### Calculated basal-plane Drude plasma energy and elastic constant C44 for crystals that contain tantalum

Listed here are the basal-plane Drude plasma energy and elastic constant C44 of 10 crystals that contain tantalum. All values were obtained from PBEsol calculations run in VASP.

| crystal | structure | basal-plane Drude plasma energy (eV) | C44 (GPa) |
|---|---|---|---|
| TaMo2CN2 | P-6m2 | 4.31 | 221.7 |
| TaRhRu2 | P4/mmm | 7.08 | 212.3 |
| TaAlIr2 | P4/mmm | 6.64 | 163.8 |
| Ta2WN3 | P-6 | 4.58 | 162.8 |
| Ta2Re3 | R-3m | 6.31 | 151.1 |
| Ta2C | CdI2 type | 3.46 | 136.7 |
| TaAl | P4/mmm | 4.69 | 114.7 |
| TaVC2 | P-6m2 | 4.69 | 110.2 |
| Ti2TaRu3 | P4/mmm | 4.41 | 96.1 |
| TiTaRu2 | P4/mmm | 4.72 | 94.8 |

Of all entries, TaMo2CN2 has the highest elastic constant C44, at 221.7 GPa, while TiTaRu2 has the lowest elastic constant C44, at 94.8 GPa. No clear relation between basal-plane Drude plasma energy and elastic constant C44 is seen in this table.